## Table of change in volume per atom, distance to the site's neighbours and maximum gap near the Fermi level for point defects in crystals that contain tellurium

This table reports the change in volume per atom, distance to the site's neighbours and maximum gap near the Fermi level of 10 point defects in crystals that contain tellurium, calculated with r2SCAN+rVV10 using the unnamed code.

```
crystal     crystal structure                                                               defect  change in volume (%)  mean distance to neighbours (Å)  max. gap near the Fermi level (eV)
MgAg2SnTe4              I-42m                                           Zn-doped, cell of 40 atoms                 -0.93                             2.67                               0.311
Cu2HgSiTe4              I-42m                                           Au-doped, cell of 40 atoms                 -0.93                             2.72                               0.300
GeAs2Te4                 R-3m                                                             12.5% Bi                  2.51                             3.08                               0.307
AgInTe2                 I-42d                                           Cd-doped, cell of 32 atoms                 -0.53                             2.81                               0.594
GeSb2Te4                  R3m                                           Ag-doped, cell of 28 atoms                 -3.09                             3.01                               0.404
Te6Br2O11                Cmcm                                            S-doped, cell of 38 atoms                 -0.64                             3.51                               2.086
GeBi2Te4                 R-3m                                           Ag-doped, cell of 28 atoms                 -3.90                             3.04                               0.818
GeBi4Te7                P-3m1                                           Pb-doped, cell of 36 atoms                 -0.60                             3.21                               0.630
PbTe                rock salt                                            P-doped, cell of 32 atoms                 -0.48                             3.12                               0.909
GaCuTe2                 I-42d  Cd-doped, +1.6% biaxial strain in the (001) plane, cell of 32 atoms                  2.09                             2.81                               0.512
```

Crystals with a larger maximum gap near the Fermi level tend to have a larger distance to the site's neighbours as well. Compared with GeAs2Te4 with 12.5% Bi, Cd-doped AgInTe2 has a larger maximum gap near the Fermi level (0.594 eV vs. 0.307 eV) and still a smaller distance to the site's neighbours (2.81 Å vs. 3.08 Å), contrary to the trend. Among these crystals, S-doped Te6Br2O11 has the largest distance to the site's neighbours, 3.51 Å, and Zn-doped MgAg2SnTe4 the smallest distance to the site's neighbours, 2.67 Å.